### Calculated volume per atom and elastic constant C13 of crystals of the NiAs type

For 9 crystals of the NiAs type, the volume per atom and elastic constant C13 were computed at the LDA level with SIESTA 5.4.2. The results are collected in the table.

<table>
<tr><th>crystal</th><th>volume per atom (Å³)</th><th>C13 (GPa)</th></tr>
<tr><td>AuSn</td><td>22.220</td><td>74</td></tr>
<tr><td>PdS</td><td>15.384</td><td>137</td></tr>
<tr><td>WN</td><td>9.953</td><td>326</td></tr>
<tr><td>CdSe</td><td>22.308</td><td>62</td></tr>
<tr><td>PdTe</td><td>20.902</td><td>91</td></tr>
<tr><td>NbS</td><td>14.977</td><td>160</td></tr>
<tr><td>HfN</td><td>11.142</td><td>151</td></tr>
<tr><td>NbN</td><td>10.342</td><td>192</td></tr>
<tr><td>TaN</td><td>10.234</td><td>201</td></tr>
</table>

- Where the volume per atom is larger, the elastic constant C13 is, as a rule, lower.
- This tendency is not followed by NbS and HfN. Although NbS has the larger volume per atom (14.977 Å³ against 11.142 Å³), its elastic constant C13 is higher (160 GPa against 151 GPa).
- Averaged over the 4 crystals that contain nitrogen, the volume per atom is 10.418 Å³. For the other crystals the average is 19.158 Å³.
- The largest volume per atom in the table is found for CdSe (22.308 Å³), the smallest for WN (9.953 Å³).